For this table we calculated the lattice parameter a and elastic constant C12 of 8 crystals of space group P3m1, using PBEsol+D3 as implemented in SIESTA 5.4.2.

```
crystal   a (Å)  C12 (GPa)
MgGeN2   3.2149       94.5
CdHgSeS  4.2059       68.2
MgZnSe2  4.0930       55.5
ZnCdSe2  4.1243       52.0
Zn2TeSe  4.1424       46.1
Mg4TeS3  4.1409       45.5
AlInSbP  4.2387       43.7
ZnCdTe2  4.4287       42.1
```

Of all entries, ZnCdTe2 has the lowest elastic constant C12 and MgGeN2 the highest, at 42.1 GPa and 94.5 GPa respectively. The lattice parameter a mostly runs against the elastic constant C12: when the elastic constant C12 is higher, the lattice parameter a is usually smaller. The trend does not hold for CdHgSeS and ZnCdSe2. CdHgSeS has a higher elastic constant C12 than ZnCdSe2 (68.2 GPa and 52.0 GPa). Its lattice parameter a of 4.2059 Å is still larger than the 4.1243 Å of ZnCdSe2. Averaged over the 3 crystals that contain tellurium, the elastic constant C12 is 44.6 GPa. For the remaining crystals it is 62.8 GPa.